The entries of the following table give the minimum direct gap and formation energy of 13 crystals of space group Pmm2, as computed with PBEsol in Quantum ESPRESSO. Unlike the other columns, the mean atomic mass does not come from the calculations. It is fixed by the formula of each crystal.

| crystal | mean atomic mass (u) | minimum direct gap (eV) | formation energy (eV/atom) |
|---|---|---|---|
| Ba2ZrTiO6 | 50.97 | 2.7 | −3.299 |
| NaLiTa2O6 | 48.78 | 2.3 | −2.701 |
| SrCaTi2O6 | 31.94 | 2.3 | −3.242 |
| KNaAgI3 | 91.78 | 2.3 | −1.079 |
| Nb2O5 | 37.97 | 2.1 | −2.687 |
| Sr2TaBiO6 | 66.12 | 2.1 | −2.474 |
| ZrTiGe2O6 | 38.03 | 2.0 | −2.285 |
| CaTi2SnO6 | 35.05 | 2.0 | −2.812 |
| AlGa5As3P3 | 57.77 | 1.2 | −0.369 |
| Zr2GeSnO8 | 41.81 | 1.0 | −2.466 |
| TaNbSe5 | 95.53 | 0.7 | −0.380 |
| Na2Zn2TeC | 52.73 | 0.4 | 0.096 |
| MgZnHg2Te4 | 125.16 | 0.3 | −0.349 |

The minimum direct gap and the formation energy broadly move in opposite directions. Where the minimum direct gap is larger, the formation energy is usually lower. The trend does not hold for every pair. For KNaAgI3 the minimum direct gap is 2.3 eV, larger than the 2.0 eV of CaTi2SnO6, but the formation energy of KNaAgI3 is −1.079 eV/atom, which is higher than the −2.812 eV/atom found for CaTi2SnO6. The 8 crystals that contain oxygen have a mean formation energy of −2.746 eV/atom, while the mean for the remaining crystals is −0.416 eV/atom.